Overview of the calculated minimum direct gaps of crystals of two elements

Calculations with TASK, carried out in VASP, provided the minimum direct gaps of the 8 crystals of two elements given in the table. Structural relaxation was carried out with HSE06 before the calculations reported here. The column for the mean atomic mass contains no calculated results, since this quantity is determined by the formula.

```
crystal  structure  minimum direct gap (eV)  mean atomic mass (u)
BaO      NiAs type                      4.0                 76.66
SnO2         Fd-3m                      3.6                 50.24
Al2Ru         Fddd                      1.5                 51.68
InP       wurtzite                      1.8                 72.90
WO3      ReO3 type                      2.4                 57.96
In2O3         R-3c                      2.8                 55.53
InBr          Cmcm                      2.9                 97.36
SnO2          Pa-3                      2.5                 50.24
```

A systematic dependence of the mean atomic mass on the minimum direct gap cannot be identified from these data.